# Calculated formation energy, density and volume per atom of crystals that contain tantalum

The table below lists the formation energy, density and volume per atom of 10 crystals that contain tantalum, as calculated with PBE in SIESTA 5.4.2.

| crystal | structure | formation energy (eV/atom) | density (g/cm³) | volume per atom (Å³) |
|---|---|---|---|---|
| HfTa3Al2C2 | P3m1 | −0.6244 | 11.080 | 14.97 |
| Hf2TaNb2CN4 | Cm | −1.3572 | 11.485 | 11.45 |
| LaLuTa2O8 | P2 | −3.2468 | 8.403 | 13.24 |
| TaNbWP3 | Amm2 | −0.8105 | 9.797 | 15.55 |
| LaTa2AlO8 | C2 | −2.9369 | 6.796 | 13.35 |
| TaNbMnMo3 | R3m | 0.0373 | 10.418 | 16.38 |
| TaW3N4 | P-3m1 | −0.5881 | 15.635 | 10.47 |
| TaBiSe4 | Cmmm | −0.3374 | 6.748 | 28.95 |
| YTaCu2Si4 | P4mm | −0.3638 | 6.612 | 15.99 |
| TaNbSe5 | I4mm | −0.2478 | 3.964 | 40.02 |

TaNbSe5 is found to have the largest volume per atom in the table (40.02 Å³), while TaW3N4 has the smallest (10.47 Å³). Crystals with a higher density mostly have a smaller volume per atom. This does not hold for TaNbMnMo3 and LaTa2AlO8. The density of TaNbMnMo3 is higher (10.418 g/cm³ against 6.796 g/cm³), but its volume per atom is larger (16.38 Å³ against 13.35 Å³). Despite its larger volume per atom, TaNbMnMo3 is denser than LaTa2AlO8. The atoms of TaNbMnMo3 are heavier on average (103 u against 55 u), and because density equals mean atomic mass over volume per atom, this accounts for the difference. For LaTa2AlO8 and TaBiSe4, the density is almost equal (6.796 g/cm³ and 6.748 g/cm³), while the volume per atom is clearly not (13.35 Å³ and 28.95 Å³).